**Calculated density, product of resistivity and mean free path, basal-plane Drude plasma energy and mean nearest-neighbour distance of crystals of space group R-3m**

Each row holds one of 8 crystals of space group R-3m, together with its density, product of resistivity and mean free path, basal-plane Drude plasma energy and mean nearest-neighbour distance. The values come from PBEsol calculations run in VASP 6.6.1.

| crystal | density (g/cm³) | resistivity × mean free path (×10⁻¹⁶ Ω m²) | basal-plane Drude plasma energy (eV) | mean nearest-neighbour distance (Å) |
|---|---|---|---|---|
| Y | 4.79 | 13.693 | 3.417 | 3.4879 |
| Ag2Sb | 9.38 | 10.815 | 8.140 | 2.8634 |
| GaAg | 8.90 | 7.268 | 9.859 | 2.7899 |
| IrRu3 | 15.19 | 3.978 | 10.020 | 2.6575 |
| RhRu3 | 12.59 | 4.089 | 9.672 | 2.6499 |
| CoRu3 | 11.82 | 4.152 | 8.837 | 2.5804 |
| CuAuSn | 11.22 | 10.439 | 7.565 | 2.5794 |
| NaTiS2 | 3.21 | 16.256 | 4.134 | 2.5387 |

The highest basal-plane Drude plasma energy in the table belongs to IrRu3, at 10.020 eV, and the lowest to Y, at 3.417 eV. Sorting by product of resistivity and mean free path brings out a trend: the basal-plane Drude plasma energy is mostly lower where the product of resistivity and mean free path is larger, even if not in every case. One exception is Ag2Sb: its product of resistivity and mean free path is larger than that of CuAuSn (10.815 ×10⁻¹⁶ Ω m² against 10.439 ×10⁻¹⁶ Ω m²), yet its basal-plane Drude plasma energy is higher, at 8.140 eV against 7.565 eV. Averaged over the 3 crystals that contain ruthenium, the basal-plane Drude plasma energy is 9.510 eV, against 6.623 eV for the rest.